**Crystals that contain barium: effective electron masses**

Calculations with rSCAN in Quantum ESPRESSO give the effective electron masses of the 8 crystals that contain barium listed in the table below. The crystal structures had been relaxed beforehand with another method, r2SCAN. The mean atomic mass in the table is not a result of the calculations. It follows directly from the formula.

| crystal | mean atomic mass (u) | electron mass (mₑ) |
|---|---|---|
| BaSc2TiO6 (R32) | 37.11 | 1.075 |
| BaCaTi2O6 (Amm2) | 36.91 | 0.716 |
| Ba2HfTiO6 (P4mm) | 59.70 | 0.666 |
| Ba2HfTiO6 (P4/mmm) | 59.70 | 0.654 |
| BaSrZr2O6 (Cmcm) | 50.34 | 0.599 |
| BaSrO4 (Pmmn) | 48.16 | 0.586 |
| BaSrHf2O6 (Cmcm) | 67.79 | 0.534 |
| BaAu2O2 (I4_1/amd) | 112.65 | 0.343 |

- The largest effective electron mass in the table belongs to BaSc2TiO6 (1.075 mₑ), the smallest to BaAu2O2 (0.343 mₑ).
- On the whole, the effective electron mass is smaller where the mean atomic mass is higher. This is a tendency, not a strict law.
- The tendency does not hold for Ba2HfTiO6 (P4mm) and BaSrO4. Here the crystal with the higher mean atomic mass, Ba2HfTiO6 (P4mm) (59.70 u against 48.16 u), has the larger effective electron mass: 0.666 mₑ against 0.586 mₑ.
- The 4 crystals that contain titanium have a mean effective electron mass of 0.778 mₑ, the others one of 0.515 mₑ.
- The mean atomic mass of BaSc2TiO6 (37.11 u) is close to that of BaCaTi2O6 (36.91 u). Their effective electron mass, however, differs clearly, 1.075 mₑ against 0.716 mₑ.